# Crystals that contain vanadium: calculated degree of spin polarisation near the Fermi level, maximum atomic spin moment and mean nearest-neighbour distance

For 6 crystals that contain vanadium we calculated the degree of spin polarisation near the Fermi level, maximum atomic spin moment and mean nearest-neighbour distance with r2SCAN, using VASP 6.6.1. The results are collected in the table below.

```
crystal    structure  degree of spin polarisation (%)  max. spin moment of an atom (μB)  mean nearest-neighbour distance (Å)
VCdO3         I4/mcm                            100.0                              1.04                                2.000
MgVN2       P6_3/mmc                             70.4                              0.93                                2.070
TiVPb2O6      P4/mmm                            100.0                              1.04                                2.110
VBeAg2Se4        I-4                            100.0                              1.31                                2.351
VCu8          I4/mmm                             23.7                              2.13                                2.513
VCl        rock salt                             78.1                              3.21                                2.668
```

Sorting by mean nearest-neighbour distance and by maximum atomic spin moment gives broadly similar orders, since crystals with a larger mean nearest-neighbour distance tend to have a larger maximum atomic spin moment. MgVN2 and VCdO3 go against this tendency. The mean nearest-neighbour distance of MgVN2 (2.070 Å) is larger than that of VCdO3 (2.000 Å), yet its maximum atomic spin moment (0.93 μB) is smaller than the maximum atomic spin moment of VCdO3 (1.04 μB).